### Computed formation energy and mean nearest-neighbour distance for crystals that contain aluminium

The formation energy and mean nearest-neighbour distance of 11 crystals that contain aluminium were calculated with MACE-MPA-0 in MACE, and the results are collected in the following table.

```
crystal	structure	formation energy (eV/atom)	mean nearest-neighbour distance (Å)
Al3In2AsP4	R3m	-0.426	2.420
AlCo2AgTe4	I-42m	-0.075	2.580
Al3In3As4P2	C222	-0.369	2.492
AlCuO2	P6_3/mmc	-2.206	1.888
MgZnAl2Ga2O8	Imm2	-2.525	1.955
Sc6Al2O	Fm-3m	-0.927	2.405
CaZrAl2O6	Imm2	-3.221	1.956
Al4CoNi	P4/nmm	-0.373	2.445
Al2SbAs	F-43m	-0.293	2.536
AlInAsN	R3m	-0.311	2.114
LuSc2AlO6	P4/mmm	-2.684	2.029
```

Among these crystals, AlCo2AgTe4 has the highest formation energy (-0.075 eV/atom) and CaZrAl2O6 the lowest formation energy (-3.221 eV/atom). A larger mean nearest-neighbour distance is, for most entries, accompanied by a higher formation energy.

Compared with AlInAsN, Al3In2AsP4 combines a larger mean nearest-neighbour distance (2.420 Å versus 2.114 Å) with a lower formation energy (-0.426 eV/atom versus -0.311 eV/atom), contrary to the tendency stated above. The 5 crystals that contain oxygen have a mean formation energy of -2.313 eV/atom, compared with -0.308 eV/atom for the others.